**Computed lattice parameter c, volume per atom and lattice parameter b across crystals of space group Aem2 that contain arsenic**

For 8 crystals of space group Aem2 that contain arsenic, the table gives lattice parameter c, volume per atom and lattice parameter b. The values come from PET-OMAD-S calculations that I run in UPET 0.3.1. Keep in mind that calculations like these say nothing about whether each crystal can be made. Some exist only on paper.

```
crystal	c (Å)	volume per atom (Å³)	b (Å)
CdPbAs2	12.3441	29.5	8.7699
CdSnAs2	12.0688	28.1	8.6444
AlIn3AsP3	11.6263	24.7	8.2311
Cd2SiSnAs4	11.5667	25.9	8.4708
MgGa2SiAs4	11.5507	23.1	7.9787
CdGeAs2	11.4647	25.2	8.4016
CdSiAs2	11.2209	24.0	8.2474
ZnGeAs2	11.2180	22.5	8.0269
```

CdPbAs2 has the largest lattice parameter c in the table, 12.3441 Å, and ZnGeAs2 the smallest, 11.2180 Å. The volume per atom and the lattice parameter c mostly go together. A larger volume per atom usually comes with a larger lattice parameter c. Against this tendency, Cd2SiSnAs4 has a larger volume per atom than AlIn3AsP3 (25.9 Å³ against 24.7 Å³) and yet a smaller lattice parameter c (11.5667 Å against 11.6263 Å). Take CdSiAs2 11.2209 Å, CdGeAs2 11.4647 Å, CdSnAs2 12.0688 Å, CdPbAs2 12.3441 Å: one element moves down its group, and each step raises the lattice parameter c.